### Lattice parameter a and formation energy across crystals of space group F-43m that contain selenium

Calculations with PBEsol in the unnamed code gave the lattice parameter a and formation energy listed here. The table holds 10 crystals of space group F-43m that contain selenium. Note on the mass column: it is taken from the formula, not from the calculations.

| crystal | a (Å) | formation energy (eV/atom) | mean atomic mass (u) |
|---|---|---|---|
| Ta4InTe4Se4 | 10.9932 | -0.55 | 128.07 |
| Ta4GaTe4Se4 | 10.8376 | -0.59 | 124.60 |
| Ta4AlTe4Se4 | 10.8503 | -0.60 | 121.31 |
| Ga4InAuSe8 | 10.8702 | -0.40 | 87.32 |
| InFe4AuSe8 | 10.2483 | -0.23 | 83.35 |
| Cr4InAuSe8 | 10.6192 | -0.43 | 82.25 |
| V4InAuSe8 | 10.6490 | -0.54 | 81.95 |
| MgCr4CdSe8 | 10.6426 | -0.59 | 69.75 |
| LiMn4AlSe8 | 10.4154 | -0.53 | 63.25 |
| Cu8SeO3 | 8.9421 | -0.13 | 52.94 |

Ta4InTe4Se4 has the largest lattice parameter a, at 10.9932 Å. Cu8SeO3 has the smallest, at 8.9421 Å. There is a tendency here. A larger lattice parameter a mostly means a higher mean atomic mass. The tendency does not hold for MgCr4CdSe8 and InFe4AuSe8. The lattice parameter a is 10.6426 Å for MgCr4CdSe8 and 10.2483 Å for InFe4AuSe8. The mean atomic mass is 69.75 u for MgCr4CdSe8 and 83.35 u for InFe4AuSe8, so lower for MgCr4CdSe8. In the series Ta4AlTe4Se4 10.8503 Å, Ta4GaTe4Se4 10.8376 Å, Ta4InTe4Se4 10.9932 Å, one element moves down its group. The lattice parameter a neither rises nor falls throughout.